### Table of electronic permittivity, minimum direct gap, minimum optical phonon frequency and formation energy for crystals that contain thorium

Calculations with PBEsol, carried out in the unnamed code, gave the electronic permittivity, minimum direct gap, minimum optical phonon frequency and formation energy of 15 crystals that contain thorium shown in the table.

| crystal | structure | electronic relative permittivity | minimum direct gap (eV) | min. optical phonon at Γ (cm⁻¹) | formation energy (eV/atom) |
|---|---|---|---|---|---|
| Th2TeN2 | I4/mmm | 10.007 | 1.511 | 68.00 | -1.88 |
| Th2SeN2 | I4/mmm | 9.081 | 1.751 | 60.68 | -1.95 |
| ThCuAgS3 | Cmcm | 9.041 | 1.718 | 32.00 | -1.01 |
| ThCN | C2/m | 7.543 | 1.950 | 93.72 | -0.96 |
| ThNaCuS3 | Cmcm | 6.385 | 1.867 | 43.66 | -1.42 |
| ThTi2O6 | C2/c | 5.775 | 3.372 | 81.51 | -3.40 |
| ThRbCuS3 | Cmcm | 5.636 | 1.962 | 41.79 | -1.51 |
| ThO2 | Pnma | 5.500 | 3.418 | 60.17 | -3.83 |
| ThGeO4 | I4_1/a | 4.501 | 4.084 | 111.20 | -2.84 |
| ThO2 | rutile | 4.353 | 4.207 | 61.33 | -3.73 |
| ThO2 | I4_1/amd | 3.868 | 3.015 | 97.50 | -3.70 |
| ThCs2F6 | P-62m | 2.568 | 6.461 | 38.00 | -3.60 |
| ThRb2F6 | P-62m | 2.416 | 6.532 | 46.03 | -3.60 |
| ThNa2F6 | P-62m | 2.400 | 6.728 | -50.50 | -3.55 |
| ThK2F6 | P-62m | 2.372 | 6.645 | 58.55 | -3.62 |

When the crystals were compared pairwise, the one with the higher electronic permittivity usually had the smaller minimum direct gap. For ThO2 (Pnma) and ThO2 (I4_1/amd), the relation was reversed: ThO2 (Pnma) had the higher electronic permittivity (5.500, compared with 3.868), yet its minimum direct gap (3.418 eV) was larger than that of ThO2 (I4_1/amd) (3.015 eV). For the 3 crystals that contain nitrogen, the electronic permittivity averaged 8.877. The other crystals averaged 4.568. Negative values in the table denote imaginary phonon frequencies, which indicated that the structure was not stable in this form.